**Results for cadmium vacancies: outward shift of the neighbours and maximum shift of a host atom**

I computed the outward shift of the neighbours and maximum shift of a host atom for 12 cadmium vacancies with SevenNet-0, using SevenNet, and collect the results in the following table.

| crystal | crystal structure | defect | mean outward shift of neighbours (Å) | max. shift of a host atom (Å) |
|---|---|---|---|---|
| MgZnCd2O4 | Pm | Cd vacancy (site 2 of 2), cell of 31 atoms | 0.24 | 0.526 |
| CsCd4As3 | R-3m | Cd vacancy (4-fold site), cell of 31 atoms | 0.09 | 0.443 |
| ZnCdSeS | P3m1 | Cd vacancy (site 1 of 3), cell of 35 atoms | −0.28 | 0.370 |
| ZnCdO2 | Cm | Cd vacancy, +3% biaxial strain in the (10-10) plane, cell of 35 atoms | 0.18 | 0.298 |
| Cd2HgSeS2 | P3m1 | Cd vacancy (next to 1 S and 3 Se), cell of 23 atoms | −0.28 | 0.289 |
| Zn2Cd2HgS5 | R3m | Cd vacancy (site 2 of 2), cell of 29 atoms | −0.22 | 0.254 |
| CdF2 | fluorite | Cd vacancy, cell of 23 atoms | 0.22 | 0.222 |
| Cd3TeSeS | P3m1 | Cd vacancy (next to 3 Se and 1 Te), cell of 23 atoms | −0.20 | 0.214 |
| ZnCd5Se3S3 | P3m1 | Cd vacancy (site 1 of 5), cell of 35 atoms | −0.11 | 0.174 |
| CdS | wurtzite | Cd vacancy, cell of 35 atoms | −0.13 | 0.141 |
| Mg2ZnCdO4 | R-3m | Cd vacancy, cell of 31 atoms | 0.07 | 0.095 |
| In2CdO4 | spinel | Cd vacancy, cell of 27 atoms | 0.08 | 0.081 |

I find the largest maximum shift of a host atom for the Cd vacancy in MgZnCd2O4 (0.526 Å) and the smallest for the Cd vacancy in In2CdO4 (0.081 Å). In this table I find no clear relation between the outward shift of the neighbours and the maximum shift of a host atom.